# Computed longitudinal speed of sound, static permittivity, refractive index and Debye temperature for crystals of space group Cmmm

For 10 crystals of space group Cmmm, the longitudinal speed of sound, static permittivity, refractive index and Debye temperature come from calculations with PBE in VASP. The table collects them.

| crystal | longitudinal speed of sound (km/s) | static relative permittivity | long-wavelength refractive index | elastic Debye temperature (K) |
|---|---|---|---|---|
| SiGeO4 | 9.319 | 13.41 | 1.985 | 881 |
| ZrSiO4 | 9.030 | 33.47 | 2.138 | 758 |
| SnSiO4 | 8.214 | 13.96 | 2.038 | 706 |
| ZrGeO4 | 7.805 | 26.79 | 2.229 | 635 |
| Zr3GeO8 | 7.778 | 49.90 | 2.249 | 613 |
| HfSiO4 | 7.594 | 24.89 | 2.072 | 648 |
| TaAlO4 | 7.234 | 50.73 | 2.158 | 620 |
| HfGeO4 | 6.767 | 22.00 | 2.170 | 558 |
| HfSnO4 | 6.397 | 17.87 | 2.128 | 495 |
| Na6BrCl5 | 4.262 | 6.73 | 1.594 | 282 |

As a tendency, the Debye temperature is higher in crystals whose longitudinal speed of sound is higher. An exception to the trend: ZrGeO4 has a higher longitudinal speed of sound than HfSiO4 (7.805 km/s against 7.594 km/s), but a lower Debye temperature (635 K against 648 K).